Calculations with SevenNet-0 in SevenNet give the density, mean nearest-neighbour distance and formation energy of the 11 crystals that contain iridium listed in the table below. The mean atomic mass needs no calculation of this kind, since the formula determines it.

| crystal | structure | mean atomic mass (u) | density (g/cm³) | mean nearest-neighbour distance (Å) | formation energy (eV/atom) |
|---|---|---|---|---|---|
| PdIrGe | P4/nmm | 123.8 | 13.090 | 2.4315 | -0.366 |
| YAlIr | Imma | 102.7 | 9.205 | 2.7875 | -0.900 |
| Ni3Ir | Pmm2 | 92.1 | 12.853 | 2.5219 | 0.015 |
| LaMnCrIr2As12 | P-1 | 90.0 | 8.047 | 2.4748 | -0.471 |
| Ni2Cu3Ir | P3m1 | 83.4 | 11.353 | 2.5118 | 0.070 |
| V5Ir | Cmmm | 74.5 | 9.100 | 2.5565 | -0.277 |
| TiAl2Ir | I-4m2 | 73.5 | 8.168 | 2.7567 | -0.767 |
| Ni3IrSi4 | Pm | 60.1 | 7.812 | 2.3332 | -0.576 |
| Al6Cu4IrRu | P2/m | 59.1 | 6.888 | 2.4863 | -0.359 |
| Al9Ir2 | P2_1/c | 57.0 | 5.775 | 2.5446 | -0.531 |
| TiIrRu2O8 | P2/m | 47.5 | 7.274 | 1.9729 | -1.449 |

Of all the crystals in the table, PdIrGe has the highest density, 13.090 g/cm³, and Al9Ir2 the lowest, 5.775 g/cm³. On the whole, the mean atomic mass is higher where the density is higher. This is a tendency, not a strict law.

V5Ir is an exception: its density is higher than that of LaMnCrIr2As12 (9.100 g/cm³ against 8.047 g/cm³), yet its mean atomic mass is lower, 74.5 u against 90.0 u. One might expect LaMnCrIr2As12, with its heavier atoms, to be the denser crystal. It is the less dense one because its volume per atom is 18.563 Å³, against 13.592 Å³ for V5Ir, and density is mean atomic mass divided by this volume. Among the 4 crystals that contain aluminium, the mean density is 7.509 g/cm³. The remaining crystals have a mean of 9.933 g/cm³. PdIrGe and Ni3Ir have nearly the same density, 13.090 g/cm³ and 12.853 g/cm³, but clearly different mean atomic mass: 123.8 u for PdIrGe and 92.1 u for Ni3Ir.